The maximum atomic spin moments of 16 crystals of space group P-3m1 were computed with VASP 6.6.1, using r2SCAN, and are shown in the following table. Structural relaxation was done beforehand, with PBE+U. Unlike the other columns, the mean atomic mass is taken from the formula, not from the calculations.

```
crystal,max. spin moment of an atom (μB),mean atomic mass (u)
V2FeF9,4.21,27.39
Ba3CoSi2O8,2.73,46.79
Ti2CrCu6F18,2.90,32.26
NiAg2O2F,1.20,54.24
Fe2CoF9,4.23,28.47
Sr2MnRhO6,2.73,42.91
Na2Fe2Bi2O7,3.96,52.89
K3ScV2O8,0.00,28.01
Sr5V3Ni2O14,1.61,38.85
K3VMn2O8,2.35,29.01
BaCrO3,2.71,47.46
Na6VMn2F18,2.82,23.73
RbFeS2O8,4.21,27.79
V2GaInO8,0.00,34.53
Cs2FeAgF6,4.26,54.35
Li2MnF6,2.85,20.31
```

Compare Fe2CoF9 and K3ScV2O8. Their mean atomic mass is close (28.47 u against 28.01 u), their maximum atomic spin moment is not (4.23 μB against 0.00 μB). In this table, the mean atomic mass and the maximum atomic spin moment show no clear relation. Averaged over the 5 crystals that contain iron, the maximum atomic spin moment is 4.17 μB. The remaining crystals give a mean of 1.99 μB.